### Crystals of space group Im-3m: Young's modulus and Poisson's ratio

Below are the Young's modulus and Poisson's ratio of 10 crystals of space group Im-3m. They were calculated with PET-OMat-S. The program was UPET.

| crystal | Young's modulus (GPa) | Poisson's ratio |
|---|---|---|
| Ga4NiIr3 | 87.6 | 0.4249 |
| Li3MgAg4 | 35.4 | 0.3723 |
| Li3ZnAg4 | 42.8 | 0.3699 |
| Se3S | 21.9 | 0.4438 |
| Zr4Ni7Ge6 | 160.5 | 0.3258 |
| LiMg3Ag4 | 58.7 | 0.3293 |
| InNi4Ge3 | 38.2 | 0.4483 |
| La4AlFe3O12 | 203.1 | 0.0692 |
| Hf4Ni7Ge6 | 146.8 | 0.3474 |
| Ti4Ni7Ge6 | 154.8 | 0.3320 |

The highest Young's modulus belongs to La4AlFe3O12. The lowest Young's modulus belongs to Se3S. The table shows a tendency. The Young's modulus mostly falls as the Poisson's ratio grows. Ga4NiIr3 and Li3ZnAg4 form an exception. Ga4NiIr3 has the higher Poisson's ratio of the two, with 0.4249 against 0.3699. Its Young's modulus, however, is higher, with 87.6 GPa against 42.8 GPa. The comparison of Hf4Ni7Ge6 with LiMg3Ag4 also runs against the tendency. The Poisson's ratio is 0.3474 for Hf4Ni7Ge6 and 0.3293 for LiMg3Ag4, so it is higher for Hf4Ni7Ge6. The Young's modulus is 146.8 GPa for Hf4Ni7Ge6 and 58.7 GPa for LiMg3Ag4, so it is higher for Hf4Ni7Ge6. Consider the 3 crystals that contain lithium. Their Young's modulus has a mean of 45.6 GPa. The other crystals have a mean Young's modulus of 116.1 GPa. In Poisson's ratio, Zr4Ni7Ge6 and LiMg3Ag4 hardly differ (0.3258 and 0.3293). In Young's modulus they differ clearly (160.5 GPa and 58.7 GPa).